**Density of states near the Fermi level, mean nearest-neighbour distance and formation energy: crystals of space group Pm**

Below are 13 crystals of space group Pm, each with its density of states near the Fermi level, mean nearest-neighbour distance and formation energy as calculated with rev-vdW-DF2 in VASP 6.6.1.

```
crystal	DOS within 0.2 eV of the Fermi level (states/eV per atom)	mean nearest-neighbour distance (Å)	formation energy (eV/atom)
ZrPtTe2S2	0.2	2.564	-0.7856
ReMoS4	0.5	2.396	-0.7288
ZrTaSe2S2	0.4	2.537	-1.2403
TaMoO4	0.3	2.053	-2.2824
TaSnSe2S2	0.4	2.538	-0.6770
TaMoTe4	0.6	2.748	-0.2810
Cu2Ge2TeSe3	0.4	2.584	-0.1139
CdSnTeSe	0.2	2.902	-0.3691
VSnSe2S2	0.5	2.449	-0.5658
ReSnTe2Se2	0.5	2.621	-0.0718
PdReTe2Se2	0.5	2.565	-0.0691
HfNb3Si4	0.5	2.526	-0.5989
TaSnSeS3	0.4	2.497	-0.7353
```

The formation energy ranges from −2.2824 eV/atom for TaMoO4 up to −0.0691 eV/atom for PdReTe2Se2. Crystals with a higher formation energy mostly have a larger mean nearest-neighbour distance too. Compare VSnSe2S2 and ZrPtTe2S2. The formation energy of VSnSe2S2 is higher, −0.5658 eV/atom against −0.7856 eV/atom, but its mean nearest-neighbour distance is smaller: 2.449 Å against 2.564 Å.